### Calculated values: outward shift of the neighbours and maximum shift of a host atom of point defects in crystals that contain boron

Listed here are the outward shift of the neighbours and maximum shift of a host atom of 7 point defects in crystals that contain boron. Each value was computed with PBE+D3(BJ) in VASP.

| crystal | crystal structure | defect | mean outward shift of neighbours (Å) | max. shift of a host atom (Å) |
|---|---|---|---|---|
| Al2GaB3N6 | Cm | Ga-on-B antisite (site 1 of 3), cell of 36 atoms | 0.24 | 0.29 |
| AlBN2 | Cm | B vacancy (site 2 of 3), cell of 35 atoms | 0.23 | 0.32 |
| AlB5P3N3 | Cm | B vacancy (site 5 of 5), cell of 35 atoms | 0.12 | 0.98 |
| GaBPN | P-6m2 | Ga vacancy, cell of 35 atoms | 0.10 | 0.43 |
| Al2GaB3P3N3 | P-62m | P vacancy, cell of 35 atoms | -0.11 | 0.11 |
| NaBH8O7 | P-1 | H vacancy (site 2 of 8), cell of 33 atoms | -0.27 | 0.56 |
| AlBPN | P-6m2 | B-on-Al antisite, cell of 48 atoms | -0.29 | 0.29 |

Of these crystals, the B vacancy in AlB5P3N3 has the largest maximum shift of a host atom, at 0.98 Å. The P vacancy in Al2GaB3P3N3 has the smallest maximum shift of a host atom, at 0.11 Å. Knowing the outward shift of the neighbours of a crystal here says little about its maximum shift of a host atom. The 3 crystals that contain gallium have a mean maximum shift of a host atom of 0.28 Å. The rest average 0.54 Å.